# Results for crystals of space group I-4: band gaps

This table holds calculated values of band gaps for 8 crystals of space group I-4. The calculations used PBE+D3 and were run in Quantum ESPRESSO. All crystals entered the calculations in structures previously relaxed with PBE. The mean atomic mass column is computed from the chemical formula alone.

```
crystal    band gap (eV)  mean atomic mass (u)
In2CdSe4           0.944                    94
GaInCdSe4          1.102                    88
Ga2CdSe4           1.330                    81
InPS4              2.332                    46
GeSnO4             2.720                    43
SiGe5N8            2.011                    36
SnSiO4             3.200                    35
SnCO4              2.635                    32
```

Crystals with a higher mean atomic mass mostly have a smaller band gap. An exception appears between InPS4 (mean atomic mass 46 u, band gap 2.332 eV) and SiGe5N8 (mean atomic mass 36 u, band gap 2.011 eV). The mean atomic mass is higher for InPS4, but its band gap is larger. Crystals that contain selenium (3 in the table) reach a mean band gap of 1.125 eV, compared with 2.580 eV for the rest. The band gap is largest for SnSiO4 at 3.200 eV and smallest for In2CdSe4 at 0.944 eV.